Results for oxygen vacancies in crystals that contain oxygen: defect formation energy and gap between filled and empty levels

The table lists the defect formation energy and gap between filled and empty levels of 14 oxygen vacancies in crystals that contain oxygen. All values were calculated with PBEsol in GPAW.

| crystal | crystal structure | defect | defect formation energy (eV) | gap between filled and empty levels (eV) |
|---|---|---|---|---|
| CaSbAsO6 | P312 | O vacancy, cell of 26 atoms | 3.6 | 2.0 |
| Si3SnO8 | C2 | O vacancy (site 4 of 4), cell of 23 atoms | 3.5 | 3.8 |
| BaTaSbO6 | P312 | O vacancy, cell of 26 atoms | 3.5 | 2.3 |
| TiSnO4 | Pmn2_1 | O vacancy (next to 2 Sn and 1 Ti), cell of 23 atoms | 3.9 | 1.1 |
| HfTi3O8 | Immm | O vacancy (site 1 of 3), cell of 35 atoms | 5.8 | 0.0 |
| In2MoO6 | P-31m | O vacancy, cell of 26 atoms | 2.9 | 1.3 |
| Ba2HfO4 | I4/mmm | O vacancy (next to 2 Hf), cell of 34 atoms | 6.6 | 0.8 |
| CsPH2O4 | P2_1/m | O vacancy (site 1 of 3), cell of 31 atoms | 3.5 | 5.4 |
| MgZnO2 | Cm | O vacancy (next to 1 Mg and 3 Zn), +3% biaxial strain in the (11-20) plane, cell of 31 atoms | 4.3 | 2.0 |
| K2TaNbO6 | Pm | O vacancy (site 1 of 5), cell of 29 atoms | 5.7 | 0.0 |
| SnSiO4 | P2 | O vacancy (site 4 of 6), cell of 35 atoms | 2.4 | 2.3 |
| Al4Bi2O9 | Pbam | O vacancy (site 1 of 4), cell of 29 atoms | 4.7 | 0.4 |
| MgSc2O4 | spinel | O vacancy, cell of 27 atoms | 6.7 | 0.9 |
| MgZn5O6 | R3 | O vacancy (site 3 of 4), cell of 23 atoms | 4.3 | 1.4 |

The table shows an inverse link. A higher defect formation energy mostly comes with a smaller gap between filled and empty levels. The O vacancy in MgSc2O4 and the O vacancy in K2TaNbO6 go against this tendency. The defect formation energy of the O vacancy in MgSc2O4 is higher, 6.7 eV against 5.7 eV. Yet its gap between filled and empty levels is larger, 0.9 eV against 0.0 eV. The O vacancy in CaSbAsO6 is another exception. Its defect formation energy is higher than that of the O vacancy in In2MoO6, at 3.6 eV against 2.9 eV. Yet its gap between filled and empty levels is larger, at 2.0 eV against 1.3 eV.

Only neutral defects are considered. Atoms removed or added are exchanged with the pure elements.